### Calculated formation energy, net spin moment per atom and volume per atom for crystals that contain copper

This table holds calculated formation energy, net spin moment per atom and volume per atom for 10 crystals that contain copper. The method is PBE+U, and the program is VASP. The mean atomic mass is not a calculated result. It follows from the formula.

```
crystal             mean atomic mass (u)  formation energy (eV/atom)  net moment per atom (μB)  volume per atom (Å³)
MnCu6O4 (P4_2/nmc)                 45.47                      −0.737                       0.5                 12.64
TaFeCuO4 (P4_322)                  52.05                      −2.088                       0.6                 12.37
MnCuF4 (Cmmm)                      32.41                      −2.387                       0.7                 12.62
LaGdCu4Sn4 (P4mm)                 102.52                      −0.409                       0.7                 21.46
Mn7CuPt2O12 (C2)                   46.83                      −1.555                       0.3                 12.65
CrNiCu2O4 (P2/c)                   37.72                      −1.397                       0.5                 11.37
Rb4FeCu3F12 (Amm2)                 40.82                      −2.479                       0.2                 15.16
Cs2CrCuO4 (Cmc2_1)                 55.67                      −1.693                       0.1                 20.11
NiCuGe2O6 (C2/c)                   36.35                      −1.648                       0.0                 12.34
Fe2CoCu3O6 (C2/m)                  38.10                      −1.105                       1.0                 10.49
```

The volume per atom ranges from 10.49 Å³ for Fe2CoCu3O6 up to 21.46 Å³ for LaGdCu4Sn4. Crystals with a larger volume per atom mostly have a higher mean atomic mass too. Fe2CoCu3O6 and MnCuF4 are one counterexample. The volume per atom of MnCuF4 (12.62 Å³) is larger than that of Fe2CoCu3O6 (10.49 Å³), but the mean atomic mass of MnCuF4 (32.41 u) is lower than that of Fe2CoCu3O6 (38.10 u). The 7 crystals that contain oxygen have a mean volume per atom of 13.14 Å³. The others average 16.41 Å³.